Below are lattice parameter a, band gap and effective electron mass of 12 crystals of space group Fm-3m that contain oxygen, calculated with PBEsol using ABINIT 10.8.3. The mean atomic mass needs no calculation, just the formula.

| crystal | a (Å) | band gap (eV) | electron mass (mₑ) | mean atomic mass (u) |
|---|---|---|---|---|
| Cs2TaNbO6 | 8.18 | 1.549 | 0.4 | 63.57 |
| Rb2TaNbO6 | 8.04 | 1.734 | 0.4 | 54.08 |
| BaCaTi2O6 | 7.84 | 1.803 | 0.5 | 36.91 |
| K2TaNbO6 | 7.96 | 1.810 | 0.4 | 44.80 |
| Na2TaNbO6 | 7.88 | 1.942 | 0.4 | 41.58 |
| Ba2ZnMoO6 | 8.07 | 2.239 | 1.4 | 53.20 |
| Ba2TiSnO6 | 8.10 | 2.931 | 0.5 | 53.72 |
| BaSrHf2O6 | 8.24 | 3.605 | 0.5 | 67.79 |
| Ba2TaGaO6 | 8.03 | 3.996 | 1.1 | 62.13 |
| Ba2ZrSnO6 | 8.31 | 4.032 | 0.5 | 58.06 |
| Ca2HfGeO6 | 7.78 | 4.532 | 0.4 | 42.73 |
| Sr2HfGeO6 | 7.87 | 4.625 | 0.4 | 52.24 |

Crystals with a larger lattice parameter a mostly have a higher mean atomic mass too. An exception: Ba2TiSnO6 has a larger lattice parameter a than Ba2TaGaO6 (8.10 Å, 8.03 Å), and still its mean atomic mass is lower (53.72 u, 62.13 u).

Not all of these crystals are known to be makeable, and some exist only as calculations. These results don't settle that.